Calculated with PBE in Quantum ESPRESSO 7.5, the transverse speed of sound, longitudinal speed of sound and mean nearest-neighbour distance of 16 crystals that contain aluminium are collected in the table below.

```json
[
  {"crystal": "InAlSb2 (P-4m2)", "transverse speed of sound (km/s)": 2.219, "longitudinal speed of sound (km/s)": 3.922, "mean nearest-neighbour distance (Å)": 2.75},
  {"crystal": "Al2Pd (antifluorite)", "transverse speed of sound (km/s)": 2.555, "longitudinal speed of sound (km/s)": 5.511, "mean nearest-neighbour distance (Å)": 2.57},
  {"crystal": "AlGaInAs3 (P3m1)", "transverse speed of sound (km/s)": 2.632, "longitudinal speed of sound (km/s)": 4.623, "mean nearest-neighbour distance (Å)": 2.52},
  {"crystal": "AlGaIn2As2P2 (Pmm2)", "transverse speed of sound (km/s)": 2.789, "longitudinal speed of sound (km/s)": 4.923, "mean nearest-neighbour distance (Å)": 2.48},
  {"crystal": "AlIn2AsP2 (P3m1)", "transverse speed of sound (km/s)": 2.801, "longitudinal speed of sound (km/s)": 4.996, "mean nearest-neighbour distance (Å)": 2.52},
  {"crystal": "Al3Rh (Cu3Au type)", "transverse speed of sound (km/s)": 2.904, "longitudinal speed of sound (km/s)": 6.110, "mean nearest-neighbour distance (Å)": 2.74},
  {"crystal": "Al3Ni (Cu3Au type)", "transverse speed of sound (km/s)": 2.933, "longitudinal speed of sound (km/s)": 6.308, "mean nearest-neighbour distance (Å)": 2.72},
  {"crystal": "Al3SbAsP (P3m1)", "transverse speed of sound (km/s)": 3.271, "longitudinal speed of sound (km/s)": 5.701, "mean nearest-neighbour distance (Å)": 2.47},
  {"crystal": "AlGaIn2O6 (P-6m2)", "transverse speed of sound (km/s)": 3.636, "longitudinal speed of sound (km/s)": 6.833, "mean nearest-neighbour distance (Å)": 1.98},
  {"crystal": "Al3GaP4 (P-43m)", "transverse speed of sound (km/s)": 4.195, "longitudinal speed of sound (km/s)": 7.284, "mean nearest-neighbour distance (Å)": 2.38},
  {"crystal": "Ga3AlN4 (P3m1)", "transverse speed of sound (km/s)": 4.513, "longitudinal speed of sound (km/s)": 7.816, "mean nearest-neighbour distance (Å)": 1.94},
  {"crystal": "ZnAl2O4 (spinel)", "transverse speed of sound (km/s)": 4.741, "longitudinal speed of sound (km/s)": 8.518, "mean nearest-neighbour distance (Å)": 1.94},
  {"crystal": "Al2PN (P-4m2)", "transverse speed of sound (km/s)": 4.830, "longitudinal speed of sound (km/s)": 8.680, "mean nearest-neighbour distance (Å)": 2.08},
  {"crystal": "AlB2AsP2 (P3m1)", "transverse speed of sound (km/s)": 5.066, "longitudinal speed of sound (km/s)": 8.215, "mean nearest-neighbour distance (Å)": 2.04},
  {"crystal": "Al2O3 (R-3c)", "transverse speed of sound (km/s)": 6.157, "longitudinal speed of sound (km/s)": 10.540, "mean nearest-neighbour distance (Å)": 1.88},
  {"crystal": "Al2B3PN4 (Imm2)", "transverse speed of sound (km/s)": 7.284, "longitudinal speed of sound (km/s)": 11.869, "mean nearest-neighbour distance (Å)": 1.76}
]
```

Of all entries, Al2B3PN4 shows the highest longitudinal speed of sound and InAlSb2 the lowest, with 11.869 km/s and 3.922 km/s respectively. The transverse speed of sound and the longitudinal speed of sound tend to rise together: crystals with a higher transverse speed of sound mostly show a higher longitudinal speed of sound.

Compare AlGaIn2As2P2 and Al2Pd. Although the transverse speed of sound of AlGaIn2As2P2 is higher (2.789 km/s against 2.555 km/s), its longitudinal speed of sound (4.923 km/s) is lower than the 5.511 km/s of Al2Pd. Of the entries, 3 contain nitrogen, and their mean longitudinal speed of sound is 9.455 km/s, compared with 6.422 km/s for the remaining crystals.